## Poisson's ratio and estimated Vickers hardness for crystals that contain silicon

The table lists the Poisson's ratio and estimated Vickers hardness of 13 crystals that contain silicon, calculated with PBE in VASP 6.6.1. The mean atomic mass is not a calculated result. It follows from the formula.

| crystal | mean atomic mass (u) | Poisson's ratio | estimated Vickers hardness (GPa) |
|---|---|---|---|
| SiC2 (P3m1) | 17 | 0.1750 | 30.00 |
| SiC (P3m1) | 20 | 0.1615 | 28.10 |
| SiC (P6_3mc) | 20 | 0.1616 | 28.10 |
| Si3GeC4 (P-43m) | 26 | 0.1639 | 26.45 |
| Si4GeC3 (P-43m) | 28 | 0.2142 | 16.26 |
| Si7Ge (I-42m) | 34 | 0.2109 | 9.23 |
| Si3Ge (P-4m2) | 39 | 0.2084 | 8.99 |
| SiGe (Pm) | 50 | 0.2028 | 8.33 |
| Si4GeSn (P3m1) | 51 | 0.2153 | 7.43 |
| Si3Sn (P-4m2) | 51 | 0.2259 | 7.09 |
| Si4GeSn3 (P-43m) | 68 | 0.2229 | 6.03 |
| SiSn (zinc blende) | 73 | 0.2254 | 5.63 |
| SiSn (P-3m1) | 73 | 0.3206 | 3.05 |

- Across the table the Poisson's ratio ranges from 0.1615 for SiC (P3m1) to 0.3206 for SiSn (P-3m1).
- The Poisson's ratio mostly runs against the estimated Vickers hardness. A crystal whose estimated Vickers hardness is higher usually has a lower Poisson's ratio.
- An exception appears with Si4GeC3, whose estimated Vickers hardness of 16.26 GPa exceeds that of SiGe (8.33 GPa). Its Poisson's ratio, 0.2142, is nevertheless higher than that of SiGe, 0.2028.